To get a feel for how such data can be read, we start from a table of 9 films that contain phosphorus. Their band gap and ionisation energy were calculated with PBE+D3(BJ) in SIESTA. The structures used here were not relaxed with the same method but had been relaxed beforehand with PBEsol.

```
crystal	crystal structure	film	band gap (eV)	ionisation energy (eV)
In2AsP(110)	I-42d	4.2 Å	1.734	5.16
Ga2InP3(11-20)	P3m1	7.9 Å	1.292	5.17
Ga2AsP(11-20)	P3m1	5.9 Å	0.933	5.37
Al5As2P3(100)	Imm2	7.9 Å	1.311	5.48
Al4Ga2Sb3P3(11-20)	–	9 Å, P at the surface	0.674	4.91
Al4AsP3(010)	Cm	3.9 Å	2.179	5.75
In6SbAs2P3(10-10)	P31m	6.4 Å	0.908	5.04
AlP(10-10)	wurtzite	10.0 Å	1.827	5.59
GaIn4AsP4(010)	Cm	6.2 Å	0.579	5.06
```

Reading down the column, we find that the ionisation energy is highest for Al4AsP3(010), at 5.75 eV, and lowest for Al4Ga2Sb3P3(11-20), at 4.91 eV. The band gap and the ionisation energy generally go up together here: where the band gap is larger, the ionisation energy is usually higher too. The comparison of In2AsP(110) with Ga2AsP(11-20) goes against the trend. Although In2AsP(110) has the larger band gap of the two, 1.734 eV rather than 0.933 eV, its ionisation energy is lower: 5.16 eV against 5.37 eV. Among the crystals listed, 4 contain indium. Their ionisation energy averages 5.11 eV, compared with 5.42 eV for the others.